## Survey of distance to the site's neighbours and maximum gap near the Fermi level across indium-doped crystals

Calculations with LDA in VASP 6.6.1 provided the distance to the site's neighbours and maximum gap near the Fermi level of 7 indium-doped crystals, which are presented in the following table.

| crystal | crystal structure | defect | mean distance to neighbours (Å) | max. gap near the Fermi level (eV) |
|---|---|---|---|---|
| ZnGeP2 | I-42d | In-doped, cell of 40 atoms | 2.50 | 1.0 |
| Al2O3 | R-3 | In-doped, cell of 40 atoms | 2.09 | 5.3 |
| ZnCd3S4 | P-43m | In-doped, cell of 32 atoms | 2.51 | 1.0 |
| SnSiO4 | Cmmm | In-doped, cell of 24 atoms | 2.09 | 2.5 |
| SnSb2Te4 | – | In-doped, sheet, cell of 28 atoms | 3.05 | 0.3 |
| AlGa2AsP2 | P3m1 | In-doped, cell of 24 atoms | 2.51 | 1.3 |
| Ga5As4P | I-4 | In-doped, cell of 30 atoms | 2.57 | 0.7 |

For most pairs of crystals in the table, the one with the larger distance to the site's neighbours has the smaller maximum gap near the Fermi level. In-doped AlGa2AsP2 and In-doped ZnGeP2 go against this tendency. In-doped AlGa2AsP2 has the larger distance to the site's neighbours of the two (2.51 Å against 2.50 Å). Yet its maximum gap near the Fermi level is larger: 1.3 eV against 1.0 eV.